# Table of minimum direct gaps: crystals of space group C2/m that contain oxygen

For 8 crystals of space group C2/m that contain oxygen, the minimum direct gaps were calculated with GLLB-SC, using GPAW 26.7.0. The values are collected below. All structures used here come from an earlier relaxation with PBE. The column for mean atomic mass is taken from the formula alone.

```
crystal	minimum direct gap (eV)	mean atomic mass (u)
Si3SnO8	5.60	28
LiNbO3	6.19	30
MgV2O6	4.17	25
Mg3Zn2O5	4.84	28
TaVO5	3.08	45
MgTiCu2O4	2.60	33
GeSn3O8	2.48	46
In2Ge2O7	4.02	44
```

No crystal here has a minimum direct gap above that of LiNbO3, which is 6.19 eV, and none has one below that of GeSn3O8, which is 2.48 eV. As a tendency, the crystals with the larger minimum direct gaps are those with the lower mean atomic masses, with some exceptions. One case against the tendency: LiNbO3 has a minimum direct gap of 6.19 eV and MgV2O6 one of 4.17 eV, but the mean atomic mass of LiNbO3 (30 u) is higher than that of MgV2O6 (25 u).